Calculated values of the lattice parameter c, band gap and lattice parameter b for 10 crystals of space group C222 that contain oxygen are collected in the table. The calculations used PBEsol in SIESTA.

| crystal | c (Å) | band gap (eV) | b (Å) |
|---|---|---|---|
| ZrSi2O6 | 6.012 | 5.143 | 9.8690 |
| ZrHfW2O8 | 5.680 | 0.000 | 9.2805 |
| Zr3HfO8 | 5.654 | 3.875 | 10.6328 |
| Hf3TiO8 | 5.552 | 3.017 | 10.3040 |
| ZrHfMo2O8 | 5.552 | 0.000 | 10.4255 |
| Ge2CO6 | 5.539 | 3.002 | 8.6103 |
| ZrHfV2O8 | 5.439 | 0.000 | 9.9963 |
| ZrHfGe2O8 | 5.424 | 2.705 | 10.2767 |
| HfTi3O8 | 5.409 | 2.244 | 9.8554 |
| ZrHfSi2O8 | 5.269 | 3.555 | 9.8331 |

The band gap and the lattice parameter c show no clear relation in this table.